This entry holds the minimum optical phonon frequency, density and maximum zone-centre phonon frequency without LO shift of 16 crystals of space group P3m1, as calculated with PET-MAD-S 1.6 in UPET 0.3.1.

| crystal | min. optical phonon at Γ (cm⁻¹) | density (g/cm³) | max. phonon at Γ, no LO shift (cm⁻¹) |
|---|---|---|---|
| NaAgF2 | 20 | 5.246 | 379.3 |
| B2PN | 300 | 3.135 | 1001.2 |
| AlGa2PN2 | 59 | 4.574 | 743.7 |
| Si4Ge7Sn | 40 | 4.474 | 397.4 |
| HfTi2MoN4 | 115 | 8.791 | 684.6 |
| ZrSiGe2 | -34 | 4.343 | 354.4 |
| Hf3Mo3C2N4 | 64 | 11.123 | 609.0 |
| ZrCdN2 | 73 | 6.936 | 634.0 |
| LaScAlN3 | 106 | 5.670 | 636.3 |
| HfMoSi | 123 | 9.447 | 421.8 |
| CdZnS2 | 52 | 4.488 | 328.4 |
| Al3In3Sb4N2 | 25 | 5.202 | 711.1 |
| Ta2W2MoN5 | 49 | 14.317 | 543.9 |
| AlGa2As3 | 59 | 4.739 | 366.9 |
| InCu2Ag | 13 | 9.419 | 184.0 |
| Ga3SbAs2 | 51 | 5.362 | 259.9 |

The density is highest for Ta2W2MoN5, with 14.317 g/cm³, and lowest for B2PN, with 3.135 g/cm³. In this table I see no clear relation between minimum optical phonon frequency and density. Taking the 4 crystals that contain molybdenum separately, their mean density comes to 10.919 g/cm³, while the others average 5.299 g/cm³.

Any negative value among the phonon frequencies below marks an imaginary frequency. Such a frequency tells us that the structure would not stay in this form.